**Crystals that contain silicon: formation energy and volume per atom**

Below are formation energy and volume per atom for 18 crystals that contain silicon, as obtained from calculations with PET-OMat-S in UPET.

```
crystal,structure,formation energy (eV/atom),volume per atom (Å³)
SiPbC2,R3m,0.84,14.384
Si3Ge8Pb3,Cm,0.18,26.308
Si4GeSn3,P2,0.14,26.188
Fe2Ni2Ir5Si,P4/mmm,-0.09,13.053
HfVSi8C10,Cm,-0.12,11.124
WMoSi2Ge2,Amm2,-0.19,14.484
Mg2Si2AsP3,C2,-0.40,21.870
Mg4SiSn3N8,P3m1,-0.45,13.506
TiNbSi2,Immm,-0.45,15.373
Pd6Pt2SiGe7,Cm,-0.47,16.517
Ni3IrSi3Ge,Pm,-0.47,13.192
ZrHf3Si2Ge2,Pmm2,-0.49,18.472
HfNb2Si6,C222,-0.51,15.223
Zr2PtWSi4,Pm,-0.54,16.563
ZrFePdSi2,I-4m2,-0.68,14.829
ZrTi6PtSi8,Pm,-0.69,15.341
TiReSi,P-62m,-0.72,14.509
Lu2Ru3Si5,Ibam,-0.81,16.012
```

The largest volume per atom in the table belongs to Si3Ge8Pb3 (26.308 Å³), the smallest to HfVSi8C10 (11.124 Å³). Within this set, formation energy does not follow volume per atom in any clear way. The 6 crystals that contain germanium have a mean volume per atom of 19.194 Å³. For the others the mean is 15.149 Å³.